Antimony-doped crystals: maximum gap near the Fermi level and substitution energy

This table holds calculated maximum gap near the Fermi level and substitution energy for 8 antimony-doped crystals. The method is PBEsol, and the program is VASP 6.6.1.

```
crystal    crystal structure                      defect  max. gap near the Fermi level (eV)  substitution energy (eV)
Si2GeSnO8               Immm  Sb-doped, cell of 48 atoms                                 2.1                      2.41
CaGeN2                 I-42d  Sb-doped, cell of 32 atoms                                 1.7                      3.03
Si4Ge                   R-3m  Sb-doped, cell of 40 atoms                                 0.2                      0.92
ZrSO                   P2_13  Sb-doped, cell of 24 atoms                                 1.2                      4.12
CdS                 wurtzite  Sb-doped, cell of 36 atoms                                 0.5                      2.68
LiGaPb2O6              P-31m  Sb-doped, cell of 30 atoms                                 0.5                     -3.34
SiO2                P4_32_12  Sb-doped, cell of 24 atoms                                 3.2                      6.15
Si3Ge7                   R3m  Sb-doped, cell of 30 atoms                                 0.2                      0.93
```

The 4 crystals that contain oxygen have a mean maximum gap near the Fermi level of 1.8 eV. The others average 0.7 eV. Crystals with a higher substitution energy mostly have a larger maximum gap near the Fermi level too. Sb-doped Si2GeSnO8 and Sb-doped ZrSO are one counterexample. The substitution energy of Sb-doped ZrSO (4.12 eV) is higher than that of Sb-doped Si2GeSnO8 (2.41 eV), but the maximum gap near the Fermi level of Sb-doped ZrSO (1.2 eV) is smaller than that of Sb-doped Si2GeSnO8 (2.1 eV).